Calculations with MACE-MPA-0 in MACE gave the maximum shift of a host atom and outward shift of the neighbours of the 9 point defects in crystals that contain silicon listed here.

| crystal | crystal structure | defect | max. shift of a host atom (Å) | mean outward shift of neighbours (Å) |
|---|---|---|---|---|
| Si11Sn | R3 | Sn vacancy, cell of 47 atoms | 0.39 | −0.4 |
| SiO2 | Fddd | O vacancy (site 2 of 2), cell of 35 atoms | 0.29 | −0.3 |
| SiGe | P3m1 | Ge vacancy (site 2 of 4), cell of 31 atoms | 0.27 | −0.2 |
| TiSi2 | Cmcm | Ti vacancy, cell of 29 atoms | 0.22 | −0.1 |
| CoSi | P2_13 | Co vacancy, cell of 31 atoms | 0.12 | 0.0 |
| Si11Ge | P3m1 | Si-on-Ge antisite, cell of 48 atoms | 0.05 | 0.0 |
| YNi2Si2 | I4/mmm | Si vacancy, cell of 24 atoms | 0.04 | 0.0 |
| Si14SnC | P-42m | Si vacancy (site 2 of 5), cell of 31 atoms | 0.09 | 0.1 |
| SiGe2Sn | P-4m2 | Sn-on-Si antisite, cell of 32 atoms | 0.20 | 0.2 |

A larger maximum shift of a host atom generally went together with a smaller outward shift of the neighbours. One exception was the Sn-on-Si antisite in SiGe2Sn: its maximum shift of a host atom was larger than that of the Si-on-Ge antisite in Si11Ge (0.20 Å against 0.05 Å), yet its outward shift of the neighbours was larger (0.2 Å against 0.0 Å). At 0.39 Å, the Sn vacancy in Si11Sn showed the largest maximum shift of a host atom of the table. The Si vacancy in YNi2Si2 showed the smallest maximum shift of a host atom, at 0.04 Å.